### The volume per atom, effective electron mass and band gap of crystals that contain boron from calculation

The calculations used MS2 as implemented in VASP 6.6.1. They were carried out for 8 crystals that contain boron. The table gives the resulting volume per atom, effective electron mass and band gap.

<table>
<tr><th>crystal</th><th>volume per atom (Å³)</th><th>electron mass (mₑ)</th><th>band gap (eV)</th></tr>
<tr><td>AlB2N3 (I-4m2)</td><td>7.2</td><td>0.428</td><td>3.615</td></tr>
<tr><td>B6As (R-3m)</td><td>9.2</td><td>0.335</td><td>2.865</td></tr>
<tr><td>InBN2 (P-4m2)</td><td>9.9</td><td>0.160</td><td>0.861</td></tr>
<tr><td>K2GaBO4 (F-43m)</td><td>13.4</td><td>0.431</td><td>3.969</td></tr>
<tr><td>K2ScBO4 (F-43m)</td><td>15.3</td><td>0.465</td><td>3.278</td></tr>
<tr><td>AlBP2 (P3m1)</td><td>15.8</td><td>0.301</td><td>0.899</td></tr>
<tr><td>K2InBO4 (F-43m)</td><td>16.0</td><td>0.398</td><td>2.350</td></tr>
<tr><td>Al2BSb2As (P3m1)</td><td>23.4</td><td>0.174</td><td>0.421</td></tr>
</table>

Sorted by band gap, the table starts with Al2BSb2As at 0.421 eV. It ends with K2GaBO4 at 3.969 eV. In most pairs of crystals, the one with the larger band gap also has the larger effective electron mass. Compare AlB2N3 with K2ScBO4. AlB2N3 has the larger band gap of the two, 3.615 eV against 3.278 eV. Its effective electron mass is still smaller, 0.428 mₑ against 0.465 mₑ. This pair is an exception.

The results do not establish that all of these crystals can be made. Several may exist only on paper.